**Band gap and effective hole mass for a set of crystals of space group R-3m**

The band gap and effective hole mass of 6 crystals of space group R-3m are listed below. They were computed with CP2K 2026.2, using LDA.

\begin{tabular}{lrr}
\hline
crystal & band gap (eV) & hole mass (mₑ) \\
\hline
Y2Al5N7 & 0.323 & 0.444 \\
Y2ScGaN4 & 0.453 & 0.600 \\
Mg3ZnSe4 & 0.645 & 0.540 \\
Mg3ZnS4 & 1.483 & 0.732 \\
Si3Ge3N8 & 1.766 & 0.661 \\
Mg3Zn2O5 & 2.391 & 1.161 \\
\hline
\end{tabular}

- The band gap of Mg3Zn2O5 is 2.391 eV, the largest in the table. The band gap of Y2Al5N7 is 0.323 eV, the smallest.
- The effective hole mass and the band gap tend to rise together. Where the effective hole mass is larger, the band gap is mostly larger too.
- Compare Y2ScGaN4 with Mg3ZnSe4. The effective hole mass is larger for Y2ScGaN4 (0.600 mₑ) than for Mg3ZnSe4 (0.540 mₑ). Still, the band gap of Y2ScGaN4 is smaller, at 0.453 eV against 0.645 eV.